## Effective electron mass and band gap calculated for crystals that contain sulfur

The following table contains calculated values of effective electron mass and band gap for 7 crystals that contain sulfur. The calculations were carried out in VASP 6.6.1 with rev-vdW-DF2. The crystal structures used here had been relaxed beforehand with a different method, PBE+D3(BJ).

| crystal | electron mass (mₑ) | band gap (eV) |
|---|---|---|
| Bi2SBr2O (P-4m2) | 0.23 | 1.11 |
| Nb2SeS3Br4 (Cm) | 1.27 | 1.09 |
| Se5S4 (P1) | 0.22 | 0.95 |
| Se2S (C2) | 0.19 | 0.88 |
| InS (C2/m) | 0.26 | 0.67 |
| HfSn2SeS5 (Cm) | 0.60 | 0.40 |
| Sb2S3 (P-3m1) | 0.20 | 0.34 |

No clear relation between effective electron mass and band gap can be seen in this table. A mean effective electron mass of 0.57 mₑ is found for the 4 crystals that contain selenium, and one of 0.23 mₑ for all the others. The effective electron mass ranges from 0.19 mₑ for Se2S to 1.27 mₑ for Nb2SeS3Br4.